Results for crystals of space group P3m1 that contain nitrogen: minimum optical phonon frequency and density

Entries: 12 crystals of space group P3m1 that contain nitrogen. Columns: minimum optical phonon frequency and density, as calculated with PBEsol in the unnamed code. The atomic mass column is taken from the formula and was not calculated.

| crystal | mean atomic mass (u) | min. optical phonon at Γ (cm⁻¹) | density (g/cm³) |
|---|---|---|---|
| Al5GaP3N3 | 28.3 | 59 | 3.2 |
| Al2InP2N | 40.8 | 56 | 3.7 |
| AlInSbN | 69.4 | 61 | 5.4 |
| Ga3AsN4 | 42.5 | -32 | 5.7 |
| ScAlIn4N6 | 51.3 | 48 | 5.9 |
| In2AsN | 79.6 | 47 | 6.2 |
| TaInN2 | 80.9 | 66 | 7.5 |
| ZrTiMo2N4 | 48.4 | 123 | 7.9 |
| ZrTaNb2N4 | 64.3 | 101 | 10.0 |
| ZrNb2WN4 | 64.6 | 90 | 10.1 |
| Ta3NbN2 | 110.6 | 66 | 13.9 |
| TaWCN | 97.7 | 163 | 15.4 |

The density and the mean atomic mass tend to rise together, with some exceptions. The comparison between ZrTiMo2N4 and AlInSbN breaks the pattern. The density is 7.9 g/cm³ for ZrTiMo2N4 and 5.4 g/cm³ for AlInSbN, but the mean atomic mass of ZrTiMo2N4, 48.4 u, is lower than the 69.4 u found for AlInSbN. Volume per atom: 21.3 Å³ for AlInSbN, 10.2 Å³ for ZrTiMo2N4. This alone explains why AlInSbN is the less dense crystal even with heavier atoms, since density is mean atomic mass over volume per atom. Averaged over the 4 crystals that contain tantalum, the density is 11.7 g/cm³, against 6.0 g/cm³ for the remaining ones. Imaginary frequencies appear in the table as negative values, and their presence means the structure is not stable in this form. Whether every crystal here can actually be made is not settled by calculations of this kind. Some are known only on paper.